Band gap and ionisation energy for a set of films with (001) faces

The band gap and ionisation energy given below were computed for 14 films with (001) faces at the PBE0@PBE level, with GPAW 26.7.0 used for all runs. Prior to these calculations, the geometries were relaxed using another method, PBEsol.

| crystal | crystal structure | film | band gap (eV) | ionisation energy (eV) |
|---|---|---|---|---|
| CaF2(001) | Pnma | 10.4 Å | 9.3 | 9.92 |
| KCl(001) | rock salt | 9.4 Å | 7.0 | 7.65 |
| ZrGeO4(001) | – | 10 Å, O at the surface | 6.6 | 9.19 |
| LiAlO2(001) | P4_12_12 | 11.0 Å | 6.3 | 8.05 |
| ZrHfO4(001) | P2_1 | 5.2 Å | 5.1 | 6.17 |
| TaNO(001) | P2_1/c | 7.7 Å | 3.8 | 8.03 |
| AlGaInN3(001) | P2_1 | 9.8 Å | 3.5 | 7.35 |
| AgCl(001) | rock salt | 10.9 Å | 3.3 | 6.97 |
| ZnO(001) | rock salt | 8.5 Å | 3.3 | 6.93 |
| BaSeS3(001) | P2_1/m | 6.8 Å | 3.0 | 5.96 |
| BiS2(001) | C2/m | 4.4 Å | 2.9 | 6.37 |
| Si3Ge2(001) | C2/m | 16.0 Å, H-capped | 2.2 | 5.34 |
| Si3Ge(001) | P2/m | 20.1 Å, H-capped | 1.8 | 5.02 |
| Ir2SbAsS2(001) | P2_1 | 11.8 Å | 1.6 | 5.77 |

Where a crystal has a higher ionisation energy than another, its band gap is in most cases larger as well. A counterexample is given by AgCl(001) and ZrHfO4(001). Although AgCl(001) has the higher ionisation energy (6.97 eV against 6.17 eV), a smaller band gap is obtained for it (3.3 eV against 5.1 eV). A mean ionisation energy of 6.03 eV is obtained for the 3 crystals that contain sulfur, compared with 7.33 eV for the others.